Point defects in crystals that contain sodium and their distance to the site's neighbours and substitution energy

The calculations used PET-MAD-S 1.6 in UPET and cover 12 point defects in crystals that contain sodium. For each, the table gives the distance to the site's neighbours and substitution energy.

| crystal | crystal structure | defect | mean distance to neighbours (Å) | substitution energy (eV) |
|---|---|---|---|---|
| NaCuAs | P6_3/mmc | Zr-doped, cell of 24 atoms | 2.9640 | -2.15 |
| NaMo3Se3 | P6_3/m | Sr-doped, cell of 28 atoms | 3.4117 | -1.76 |
| Na3WN3 | Cc | Ca-doped, cell of 28 atoms | 2.4157 | -1.72 |
| NaNO3 | R-3c | Mg-doped, cell of 40 atoms | 2.1147 | -1.31 |
| Na3InO2 | Pmmm | Zn-doped, cell of 24 atoms | 1.7739 | -0.75 |
| NaAu2 | cubic Laves | Ag-doped, cell of 24 atoms | 2.7646 | 0.31 |
| Na2TiCuS4 | P-6m2 | V-doped, cell of 32 atoms | 2.2442 | 1.17 |
| NaGe3P3 | Pmc2_1 | Si-doped, cell of 28 atoms | 2.4049 | 1.33 |
| NaYS2 | R-3m | Cd-doped, cell of 28 atoms | 2.8056 | 2.23 |
| NaLiAg2Cl4 | Pmm2 | Cd-doped, cell of 32 atoms | 2.6698 | 2.60 |
| NaLiAl2O4 | Pc | Zn-doped, cell of 32 atoms | 2.0807 | 3.38 |
| NaGa4 | I4/mmm | W-doped, cell of 25 atoms | 3.3812 | 3.95 |

The distance to the site's neighbours is largest for Sr-doped NaMo3Se3 and smallest for Zn-doped Na3InO2. For these crystals, knowing the distance to the site's neighbours says little about the substitution energy. Each defect is neutral. The reported energies correspond to exchange of atoms with the pure elements.